For 13 films with (010) faces that contain oxygen, the band gap and ionisation energy were calculated with PBEsol, using CP2K 2026.2, and are summarised in the table.

```
crystal,crystal structure,film,band gap (eV),ionisation energy (eV)
TiO2(010),Pnma,7.5 Å,3.28,7.771
V2CdO6(010),C2/m,5.4 Å,2.59,7.663
ZrHfO4(010),Pc,5.2 Å,3.86,7.445
HfWN2O2(010),Pc,10.1 Å,2.13,7.413
AlHO2(010),Pnma,7.1 Å,3.91,6.506
LaTaO4(010),Cmc2_1,14.7 Å,3.41,6.430
HfSnO4(010),P2_1/m,5.2 Å,1.45,6.301
Zn2CdO3(010),Imm2,5.0 Å,1.27,6.220
ZnCdO2(010),Pmc2_1,6.0 Å,1.04,6.183
Ta2O5(010),Pmmn,13.0 Å,0.87,5.582
CdPbO2(010),P2_1/m,4.0 Å,2.21,4.982
KAgO2(010),P2_1/c,7.4 Å,0.33,4.174
Sr2PdO3(010),Immm,4.0 Å,0.58,3.272
```

A higher ionisation energy mostly goes with a larger band gap. The tendency does not hold for TiO2(010) compared with AlHO2(010). With ionisation energy values of 7.771 eV and 6.506 eV, their band gaps are 3.28 eV and 3.91 eV, so the band gap of TiO2(010) is smaller.

A further exception is found for Zn2CdO3(010) and CdPbO2(010): Zn2CdO3(010) has the higher ionisation energy (6.220 eV against 4.982 eV), yet its band gap is smaller (1.27 eV against 2.21 eV). Values of the ionisation energy range from 3.272 eV for Sr2PdO3(010) to 7.771 eV for TiO2(010).